The effective hole mass and effective electron mass of 15 sheets that contain selenium are collected here. Each value is the result of a calculation with r2SCAN in VASP. The structures come from an earlier relaxation with PBE+D3(BJ).

<table>
<tr><th>crystal</th><th>form</th><th>hole mass (mₑ)</th><th>electron mass (mₑ)</th></tr>
<tr><td>WMoSe4</td><td>3 layers</td><td>0.895</td><td>0.69</td></tr>
<tr><td>Sn3Se4S2</td><td>2 layers</td><td>0.435</td><td>0.34</td></tr>
<tr><td>WSeS</td><td>3 layers</td><td>0.653</td><td>0.55</td></tr>
<tr><td>Bi2Sb4Te6Se3</td><td>single layer</td><td>0.473</td><td>0.12</td></tr>
<tr><td>ScSbTeSe2</td><td>single layer</td><td>0.288</td><td>0.16</td></tr>
<tr><td>MgIn2Se4</td><td>single layer</td><td>1.151</td><td>0.19</td></tr>
<tr><td>Zr2Hf2Se3S5</td><td>single layer</td><td>0.221</td><td>0.40</td></tr>
<tr><td>As2Se3</td><td>3 layers</td><td>0.381</td><td>0.73</td></tr>
<tr><td>Mo2SeS3</td><td>single layer</td><td>0.593</td><td>0.52</td></tr>
<tr><td>SnSe2</td><td>2 layers</td><td>0.336</td><td>0.31</td></tr>
<tr><td>SnSeS</td><td>single layer</td><td>0.376</td><td>0.35</td></tr>
<tr><td>MoSe2</td><td>4 layers</td><td>0.845</td><td>0.65</td></tr>
<tr><td>HfSeS</td><td>3 layers</td><td>0.233</td><td>0.41</td></tr>
<tr><td>BiSb3Te2Se4</td><td>2 layers</td><td>1.424</td><td>0.11</td></tr>
<tr><td>ZrSe2</td><td>3 layers</td><td>0.200</td><td>0.38</td></tr>
</table>

Knowing the effective hole mass of a crystal here says little about its effective electron mass. The 3 crystals that contain tellurium have a mean effective electron mass of 0.13 mₑ. For the others, the mean is 0.46 mₑ. With 0.381 mₑ and 0.376 mₑ, As2Se3 and SnSeS have almost equal effective hole masses. Their effective electron masses, 0.73 mₑ and 0.35 mₑ, are clearly apart.